# Results for crystals that contain magnesium: band gaps

For 8 crystals that contain magnesium, the band gaps were calculated with PBE, using Quantum ESPRESSO, and are collected in the table below. Before these calculations, the structures had been relaxed with PBEsol. The mean atomic mass in the table is fixed by the formula of each crystal, so no calculation is needed for it.

```json
[
  {"crystal": "MgTe (wurtzite)", "mean atomic mass (u)": 76, "band gap (eV)": 2.517},
  {"crystal": "MgCdC2O6 (R-3)", "mean atomic mass (u)": 26, "band gap (eV)": 3.813},
  {"crystal": "Sr4MgTi3O10 (I-4m2)", "mean atomic mass (u)": 38, "band gap (eV)": 0.000},
  {"crystal": "Mg3Pd2 (P-3m1)", "mean atomic mass (u)": 57, "band gap (eV)": 0.000},
  {"crystal": "CaMgAsI (Pmm2)", "mean atomic mass (u)": 67, "band gap (eV)": 1.105},
  {"crystal": "MgCoF4 (Cmmm)", "mean atomic mass (u)": 27, "band gap (eV)": 0.253},
  {"crystal": "MgZn2O3 (P6_3mc)", "mean atomic mass (u)": 34, "band gap (eV)": 1.484},
  {"crystal": "MgZn4CdO6 (C2)", "mean atomic mass (u)": 41, "band gap (eV)": 0.866}
]
```

The band gap does not rise or fall with the mean atomic mass in any consistent manner here. Band gaps calculated with PBE are usually smaller than measured ones. Calculations of this kind do not show whether all of these crystals can be made, and some of them exist only on paper.